This entry covers 8 crystals of four elements. Their maximum atomic spin moments were calculated with SCAN, using VASP. The crystal structures had been relaxed with PBEsol before these calculations. Unlike the other columns, the mean atomic mass follows directly from the formula.

| crystal | structure | mean atomic mass (u) | max. spin moment of an atom (μB) |
|---|---|---|---|
| MgZn2CuO4 | P3m1 | 35.33 | 0.6 |
| Sr2CuWO6 | Fm-3m | 51.86 | 0.7 |
| TaNb2AlCo8 | R3m | 72.10 | 1.3 |
| Sr2NiWO6 | P4/mbm | 51.38 | 1.5 |
| Fe2Ni2PdPt3 | Pmm2 | 115.09 | 3.4 |
| MnFeNi9Pt | Amm2 | 69.51 | 3.6 |
| MnSbSe2I | C2/m | 92.31 | 4.4 |
| MnCdTeSe | R3m | 93.48 | 4.4 |

The 3 crystals that contain manganese have a mean maximum atomic spin moment of 4.1 μB. The others have a mean of 1.5 μB. The mean atomic mass and the maximum atomic spin moment tend to rise together. Some crystals do not follow this. Compare Fe2Ni2PdPt3 with MnSbSe2I. The mean atomic mass of Fe2Ni2PdPt3 is higher, at 115.09 u versus 92.31 u. Its maximum atomic spin moment, at 3.4 μB versus 4.4 μB, is smaller all the same.